# Calculated defect formation energy, outward shift of the neighbours and maximum shift of a host atom for point defects in crystals that contain magnesium

Calculations with SevenNet-0, performed in SevenNet, provide the defect formation energy, outward shift of the neighbours and maximum shift of a host atom of the 7 point defects in crystals that contain magnesium tabulated below.

| crystal | crystal structure | defect | defect formation energy (eV) | mean outward shift of neighbours (Å) | max. shift of a host atom (Å) |
|---|---|---|---|---|---|
| MgZn2O3 | I-4m2 | Zn vacancy, cell of 29 atoms | 5.562 | 0.287 | 0.30 |
| RbKMg2F6 | P4/mmm | F vacancy (site 1 of 3), cell of 29 atoms | 5.275 | 0.131 | 0.13 |
| MgAl2O4 | Imma | Mg-on-Al antisite (4-fold site), cell of 28 atoms | 2.830 | 0.121 | 0.13 |
| Mg2ZnCdO4 | P4/mmm | Cd-on-Zn antisite, cell of 32 atoms | 0.642 | 0.113 | 0.12 |
| Mg5Hg3 | P6_3/mcm | Hg-on-Mg antisite (8-fold site), cell of 32 atoms | 0.143 | 0.102 | 0.17 |
| MgZnO2 | P-4m2 | Mg-on-Zn antisite, cell of 64 atoms | -2.367 | -0.020 | 0.02 |
| Mg5ZnO6 | P-6m2 | O vacancy (site 4 of 4), cell of 35 atoms | 4.857 | -0.074 | 0.19 |

The data suggest that defect formation energy and maximum shift of a host atom are linked, in the sense that a larger maximum shift of a host atom is mostly found together with a higher defect formation energy. Against this tendency, the F vacancy in RbKMg2F6 has a higher defect formation energy than the Hg-on-Mg antisite in Mg5Hg3 (5.275 eV and 0.143 eV) but a smaller maximum shift of a host atom (0.13 Å and 0.17 Å). Of all crystals listed, the Zn vacancy in MgZn2O3 shows the largest maximum shift of a host atom (0.30 Å). At the other end of the range stands the Mg-on-Zn antisite in MgZnO2, with 0.02 Å.

All defects considered are neutral. Their energies refer to atoms exchanged with the pure elements.